We calculated the minimum direct gap, electron affinity and ionisation energy of 10 films that contain phosphorus. The method was PBEsol+D3(BJ). The program was GPAW. The results are collected in the table below. The crystal structures were relaxed before these calculations. This was done with another method, PBE.

| crystal | crystal structure | film | minimum direct gap (eV) | electron affinity (eV) | ionisation energy (eV) |
|---|---|---|---|---|---|
| GaInP2(11-20) | R3m | 6.1 Å | 0.7 | 4.79 | 5.36 |
| InP(10-10) | wurtzite | 14.6 Å | 0.8 | 4.38 | 5.17 |
| AlIn2As2P(010) | Cm | 6.3 Å | 0.9 | 4.58 | 5.17 |
| Al4GaP5(100) | I-4 | 13.1 Å | 1.0 | 4.75 | 5.58 |
| Al3Ga2As3P2(100) | Imm2 | 8.0 Å | 1.2 | 4.22 | 5.39 |
| Al5GaAs4P2(010) | Cm | 18.0 Å | 1.4 | 4.40 | 5.31 |
| GaP(110) | zinc blende | 9.7 Å | 1.6 | 4.32 | 5.33 |
| In2AsP(11-20) | R3m | 4.3 Å | 1.7 | 3.63 | 5.30 |
| AlP(11-20) | wurtzite | 11.7 Å | 1.8 | 3.99 | 5.77 |
| Al2Ga3As3P2(100) | Imm2 | 4.0 Å | 1.9 | 3.73 | 5.59 |

The minimum direct gap is largest for Al2Ga3As3P2(100). Its value is 1.9 eV. The minimum direct gap is smallest for GaInP2(11-20). Its value is 0.7 eV. The electron affinity and the minimum direct gap tend to move in opposite directions. Where the electron affinity is larger, the minimum direct gap is usually smaller. A few crystals may not follow this. The trend has exceptions, and Al4GaP5(100) and InP(10-10) are one example. Al4GaP5(100) has a larger electron affinity than InP(10-10) (4.75 eV versus 4.38 eV). Still, the minimum direct gap of Al4GaP5(100) is larger (1.0 eV versus 0.8 eV). Let us compare averages. The 4 crystals that contain indium have a mean minimum direct gap of 1.0 eV. The rest have a mean minimum direct gap of 1.5 eV.